### Table of mean nearest-neighbour distance and density of states near the Fermi level for films with (11-20) faces

Listed below are the mean nearest-neighbour distance and density of states near the Fermi level of 9 films with (11-20) faces, each computed at the r2SCAN level with VASP.

| crystal | crystal structure | film | mean nearest-neighbour distance (Å) | DOS within 0.2 eV of the Fermi level (states/eV per atom) |
|---|---|---|---|---|
| TaSiC2(11-20) | R3m | 9.6 Å | 1.9051 | 0.23 |
| NbAlN2(11-20) | R-3m | 8.7 Å | 1.9915 | 0.15 |
| HfMoN2(11-20) | P-6m2 | 5.4 Å | 2.1022 | 0.23 |
| ZrHf2CN(11-20) | R3m | 8.1 Å | 2.1406 | 0.72 |
| TaAlSiC(11-20) | R3m | 4.5 Å | 2.1603 | 0.40 |
| TiAl2Co(11-20) | R3m | 5.7 Å | 2.3914 | 0.89 |
| CuAg(11-20) | R-3m | 8.3 Å | 2.5901 | 0.31 |
| CaSiGe(11-20) | R3m | 11.7 Å | 2.6065 | 0.23 |
| Ag(11-20) | R-3m | 7.2 Å | 2.8128 | 0.23 |

Within this table, the density of states near the Fermi level could not be predicted from the mean nearest-neighbour distance. A similar mean nearest-neighbour distance did not imply a similar density of states near the Fermi level: ZrHf2CN(11-20) (2.1406 Å) and TaAlSiC(11-20) (2.1603 Å) had values of density of states near the Fermi level of 0.72 states/eV per atom and 0.40 states/eV per atom, respectively.